This table collects the calculated mean nearest-neighbour distance and effective electron mass of 7 crystals that contain oxygen. All values come from PBE calculations carried out in VASP 6.6.1. Not all of the crystals considered here are necessarily obtainable in practice, as calculations of this kind cannot show that. Some are purely hypothetical.

\begin{tabular}{lrr}
\hline
crystal & mean nearest-neighbour distance (Å) & electron mass (mₑ) \\
\hline
Na6BiSbO8 (P2) & 2.17 & 0.4 \\
Li4H3ClO3 (P2\_1/m) & 1.46 & 0.6 \\
HfWO5 (I4mm) & 1.88 & 0.5 \\
Mg2Zn3O5 (R3m) & 1.99 & 0.2 \\
RbNaBi2O4 (C2) & 2.23 & 0.6 \\
Si2GeSnO8 (Imm2) & 1.82 & 0.3 \\
GaCuW2O8 (P2) & 1.90 & 1.6 \\
\hline
\end{tabular}

The mean nearest-neighbour distance ranges from 1.46 Å for Li4H3ClO3 to 2.23 Å for RbNaBi2O4. There is no evident connection here between effective electron mass and mean nearest-neighbour distance.